Computed maximum zone-centre phonon frequency without LO shift, volume per atom and formation energy for crystals that contain oxygen

We ran SevenNet-0+D3(BJ) in SevenNet on 8 crystals that contain oxygen. What came out is the maximum zone-centre phonon frequency without LO shift, volume per atom and formation energy you see in the table.

| crystal | structure | max. phonon at Γ, no LO shift (cm⁻¹) | volume per atom (Å³) | formation energy (eV/atom) |
|---|---|---|---|---|
| ZrHfO4 | I4_1/a | 683.1 | 11.259 | -3.5106 |
| YScAl2O6 | P2_1/c | 819.7 | 11.444 | -3.2123 |
| HfNbO4 | C2/m | 792.5 | 14.057 | -2.9442 |
| La4GaAgO8 | C2/m | 611.4 | 14.734 | -2.7819 |
| YAlO3 | R3m | 654.8 | 12.647 | -2.7331 |
| KNbO3 | cubic perovskite | 469.9 | 13.145 | -2.5311 |
| ZnSnO2 | Cm | 536.5 | 16.076 | -1.3017 |
| Sb4TeSe4O | Cm | 345.1 | 26.739 | -0.3426 |

- The formation energy and the maximum zone-centre phonon frequency without LO shift mostly pull in opposite directions. The crystals with the higher formation energy tend to have the lower maximum zone-centre phonon frequency without LO shift.
- The trend isn't perfect. Compare YScAl2O6 with ZrHfO4. Formation energy: -3.2123 eV/atom and -3.5106 eV/atom. Maximum zone-centre phonon frequency without LO shift: 819.7 cm⁻¹ and 683.1 cm⁻¹. So YScAl2O6 has the higher formation energy, but its maximum zone-centre phonon frequency without LO shift is higher.
- The formation energy runs from -3.5106 eV/atom for ZrHfO4 up to -0.3426 eV/atom for Sb4TeSe4O.